**Calculated distance to the site's neighbours and change in volume per atom for point defects in crystals that contain selenium**

Here we look at 9 point defects in crystals that contain selenium. For each one, the table gives the distance to the site's neighbours and change in volume per atom as calculated with PBE+D3(BJ) using the unnamed code.

```
crystal     crystal structure                                                                defect  mean distance to neighbours (Å)  change in volume (%)
WSeS                     C2/m                                            As-doped, cell of 24 atoms                             2.53                -0.134
WMoSe2S2                 P3m1                                            As-doped, cell of 36 atoms                             2.53                -0.144
HfSe2               CdI2 type                                                               12.5% P                             2.55                -3.703
In2TeSe                    P1                                            As-doped, cell of 32 atoms                             2.73                -2.503
In4TeSeS2                P3m1  Sb-doped, −1.5% biaxial strain in the (0001) plane, cell of 32 atoms                             2.83                 0.460
GaIn3Se4                   Cm   Pb-doped, +1% biaxial strain in the (10-10) plane, cell of 32 atoms                             2.86                 1.515
HfSeS                   P-3m1                                             I-doped, cell of 48 atoms                             2.92                 0.616
Ga3InTeSe3               P3m1                                            Bi-doped, cell of 32 atoms                             2.94                -0.992
Sb4Te3Se3                  Pm                                            As-doped, cell of 40 atoms                             2.96                -1.842
```

A first guess might be that change in volume per atom and distance to the site's neighbours go together, but in this table they show no clear relation. On average, the distance to the site's neighbours is 2.87 Å for the 4 crystals that contain tellurium and 2.68 Å for the remaining ones.